# Calculated formation energy and volume per atom of crystals of space group P-3m1

Calculated formation energy and volume per atom (method AM05, code VASP) are tabulated for 8 crystals of space group P-3m1.

```
crystal,formation energy (eV/atom),volume per atom (Å³)
SrCd2Sb2,-0.4881,29.992
Mg3Bi2,-0.2011,27.676
Mg3Sb2,-0.3363,25.894
Mg3As2,-0.5686,21.066
Cu5AgSn6,-0.0468,18.948
Cu5PdSn6,-0.1452,18.447
Ge3C,0.5433,17.354
TiTl2F6,-2.6874,16.641
```

Ge3C has the highest formation energy in the table (0.5433 eV/atom), and TiTl2F6 has the lowest formation energy (-2.6874 eV/atom). There is no clear relation between volume per atom and formation energy in this table. Within one group, the formation energy rises with each heavier member of the series Mg3As2 -0.5686 eV/atom, Mg3Sb2 -0.3363 eV/atom, Mg3Bi2 -0.2011 eV/atom.